## Sheets that contain arsenic: energy above the bulk and maximum atomic spin moment

Listed are 7 sheets that contain arsenic with their energy above the bulk and maximum atomic spin moment, as calculated with rev-vdW-DF2 in VASP.

<table>
<tr><th>crystal</th><th>form</th><th>energy above the bulk (J/m²)</th><th>max. spin moment of an atom (μB)</th></tr>
<tr><td>Fe2AsI</td><td>4 layers</td><td>0.57</td><td>2.36</td></tr>
<tr><td>CrAsBr</td><td>4 layers</td><td>0.41</td><td>2.46</td></tr>
<tr><td>CrAsSe4</td><td>single layer</td><td>0.42</td><td>2.35</td></tr>
<tr><td>Mn2As3P2Cl3</td><td>single layer</td><td>0.53</td><td>3.77</td></tr>
<tr><td>Mn2AsPS6</td><td>single layer</td><td>0.13</td><td>1.98</td></tr>
<tr><td>CoAs2PCl2</td><td>2 layers</td><td>0.24</td><td>1.50</td></tr>
<tr><td>Fe2AsCl</td><td>single layer</td><td>0.36</td><td>2.29</td></tr>
</table>

The largest maximum atomic spin moment, 3.77 μB, belongs to Mn2As3P2Cl3, the smallest, 1.50 μB, to CoAs2PCl2. Crystals with a higher energy above the bulk generally have a larger maximum atomic spin moment. The tendency does not hold for Fe2AsI and CrAsBr: the energy above the bulk of Fe2AsI is higher (0.57 J/m² against 0.41 J/m²), while its maximum atomic spin moment is smaller (2.36 μB against 2.46 μB).